**Computed ionisation energy and band gap for sheets that contain chlorine**

This table holds ionisation energy and band gap for 14 sheets that contain chlorine. The calculations used HSE06@PBE as implemented in GPAW 26.7.0. All crystal structures had been relaxed with PBE+D3(BJ) before these calculations.

| crystal | form | ionisation energy (eV) | band gap (eV) |
|---|---|---|---|
| ZrCl2 | 2 layers | 4.09 | 1.4 |
| In2NCl | 2 layers | 6.30 | 1.8 |
| Re3S4Cl | 2 layers | 7.11 | 2.1 |
| ZrSnN2Cl2 | 2 layers | 7.84 | 2.6 |
| Li2ReCl6 | single layer | 7.52 | 2.9 |
| Cd2HgCl6 | 2 layers | 8.62 | 4.0 |
| AlAgCl4 | 3 layers | 7.67 | 4.6 |
| CdCl2 | 3 layers | 8.94 | 4.9 |
| ZnCl2 | 3 layers | 8.76 | 5.4 |
| Mg2Br3Cl | 2 layers | 8.12 | 6.0 |
| LuYCl6 | 2 layers | 9.26 | 6.5 |
| CaCl2 | turned 180°, Cl over Cl | 9.07 | 7.3 |
| BeCl2 | single layer | 8.49 | 7.3 |
| AlClO | 3 layers | 8.89 | 7.3 |

A larger band gap tends to go with a higher ionisation energy. The trend fails for BeCl2 and CdCl2. BeCl2 has the larger band gap of the two, 7.3 eV against 4.9 eV. Still, its ionisation energy is lower, at 8.49 eV against 8.94 eV.